This page collects calculated volume per atom, density and Fermi velocity for 7 crystals of three elements. The calculations used PBEsol as implemented in VASP 6.6.1.

```
crystal                volume per atom (Å³)  density (g/cm³)  mean Fermi velocity (×10⁵ m/s)
Na2InSn (F-43m)                      25.669             4.52                           6.736
La2CCl (R-3m)                        22.656             5.96                           4.981
Na2HgSn (F-43m)                      23.343             6.50                           8.081
InCuGe (half-Heusler)                19.558             7.10                           9.210
NbCrN2 (R-3m)                         9.428             7.61                           4.908
Ti2IrMo (Heusler)                    14.706            10.84                           4.012
TiRe2Mo (Heusler)                    14.809            14.47                           4.200
```

The highest density in the table belongs to TiRe2Mo (14.47 g/cm³), the lowest to Na2InSn (4.52 g/cm³). The volume per atom and the density tend to move in opposite directions: where the volume per atom is larger, the density is usually lower. The tendency does not hold for TiRe2Mo and NbCrN2. With a volume per atom of 14.809 Å³ against 9.428 Å³, TiRe2Mo still has a density of 14.47 g/cm³, which is higher than the 7.61 g/cm³ of NbCrN2. Although the atoms of TiRe2Mo take up more room than those of NbCrN2, they are heavier on average: 129.06 u against 43.23 u. Density is mean atomic mass over volume per atom, so the heavier atoms make TiRe2Mo the denser crystal.